**Calculated formation energy, shear modulus and bulk modulus of crystals that contain lithium**

We calculated the formation energy, shear modulus and bulk modulus for 10 crystals that contain lithium with SevenNet-0 in SevenNet. The results are given in the table. The mean atomic mass needed no calculation of the kind described above, since it followed from the formula alone.

```
crystal              formation energy (eV/atom)  mean atomic mass (u)  shear modulus (GPa)  bulk modulus (GPa)
Li3AlGa2S6 (C2/m)                         −0.99                  31.6                   29                51.7
LiInO (P4/mmm)                            −1.15                  45.9                   29                61.4
K2Li8TaNbO10 (P1)                         −2.26                  25.8                   39                64.4
LiNbS2 (P-3m1)                            −1.04                  41.0                   30                65.3
LiSc2Co (Heusler)                         −0.17                  38.9                   16                69.7
Li3SbO4 (I4/mmm)                          −1.83                  25.8                   69                77.2
Sr2LiRuO6 (I4/m)                          −1.91                  37.9                   32                95.9
LiCuPd (Imma)                             −0.26                  59.0                   30               100.9
Li2Al2Si3GeO12 (P1)                       −2.64                  20.8                   65               120.0
Li6TaNb2O6 (P-31m)                        −1.77                  33.6                   78               171.9
```

In this set, the shear modulus ranged from 16 GPa for LiSc2Co to 78 GPa for Li6TaNb2O6. The table showed a tendency for the shear modulus to be lower in crystals whose formation energy was higher. One exception was Li6TaNb2O6. Its formation energy of −1.77 eV/atom was higher than the −2.26 eV/atom of K2Li8TaNbO10, but its shear modulus of 78 GPa was higher than the 39 GPa of K2Li8TaNbO10. Another departure appeared when LiCuPd was compared with LiInO. Although LiCuPd had a higher formation energy (−0.26 eV/atom versus −1.15 eV/atom), the shear modulus we obtained for it, 30 GPa, was higher than that of LiInO, which was 29 GPa. The 6 crystals that contain oxygen had a mean shear modulus of 52 GPa, against 26 GPa for the rest.